## Calculated maximum atomic spin moment and density of states near the Fermi level of point defects in crystals that contain vanadium

For 7 point defects in crystals that contain vanadium we collect here the maximum atomic spin moment and density of states near the Fermi level, obtained from calculations with PBE in CP2K. The crystal structures had been relaxed beforehand with PBEsol.

```
crystal	crystal structure	defect	max. spin moment of an atom (μB)	DOS within 0.4 eV of the Fermi level (states/eV per atom)
VMnCS	P3m1	25% N	2.538	0.61
Ca3VAs2C	P-6m2	Ta-doped, cell of 28 atoms	2.430	0.63
Ti2VPt	Heusler	Pt vacancy, cell of 31 atoms	2.110	0.94
Nb4VS8	P6_3/mmc	S interstitial, cell of 27 atoms	1.956	0.24
Zr3Hf2VN6	C2	Zr vacancy (site 1 of 3), cell of 35 atoms	1.717	0.30
NbVC2	P-6m2	Nb vacancy, cell of 35 atoms	0.384	0.66
ScV2BrN2	P-6m2	N vacancy, cell of 23 atoms	0.000	0.73
```

The maximum atomic spin moment spans a range from 0.000 μB for the N vacancy in ScV2BrN2 to 2.538 μB for VMnCS with 25% N. In this table, the maximum atomic spin moment and the density of states near the Fermi level show no clear relation to each other.